### Crystals of space group R3 and their calculated mean nearest-neighbour distance and band gap

For 11 crystals of space group R3, I computed the mean nearest-neighbour distance and band gap with SIESTA at the LDA level, and the results are collected in the following table.

```json
[
  {"crystal": "Li2TaNbO6", "mean nearest-neighbour distance (Å)": 1.921, "band gap (eV)": 3.432},
  {"crystal": "Sc2GaInO6", "mean nearest-neighbour distance (Å)": 2.002, "band gap (eV)": 3.276},
  {"crystal": "KLiNb2O6", "mean nearest-neighbour distance (Å)": 1.990, "band gap (eV)": 2.606},
  {"crystal": "LiTa2AgO6", "mean nearest-neighbour distance (Å)": 1.983, "band gap (eV)": 2.123},
  {"crystal": "AlIn3O6", "mean nearest-neighbour distance (Å)": 1.981, "band gap (eV)": 1.762},
  {"crystal": "InAu4Bi", "mean nearest-neighbour distance (Å)": 2.849, "band gap (eV)": 0.000},
  {"crystal": "Co3NiSi4", "mean nearest-neighbour distance (Å)": 2.293, "band gap (eV)": 0.000},
  {"crystal": "InBP2", "mean nearest-neighbour distance (Å)": 2.054, "band gap (eV)": 0.000},
  {"crystal": "Co3PdSi4", "mean nearest-neighbour distance (Å)": 2.318, "band gap (eV)": 0.000},
  {"crystal": "InBAs2", "mean nearest-neighbour distance (Å)": 2.161, "band gap (eV)": 0.000},
  {"crystal": "InBSb2", "mean nearest-neighbour distance (Å)": 2.260, "band gap (eV)": 0.000}
]
```

Where one crystal has a larger mean nearest-neighbour distance than another, its band gap is in most cases smaller. Sc2GaInO6 does not fit this tendency: its mean nearest-neighbour distance is larger than that of AlIn3O6 (2.002 Å against 1.981 Å), yet its band gap is larger (3.276 eV against 1.762 eV). Each step down the group in InBP2 2.054 Å, InBAs2 2.161 Å, InBSb2 2.260 Å brings an increase in mean nearest-neighbour distance.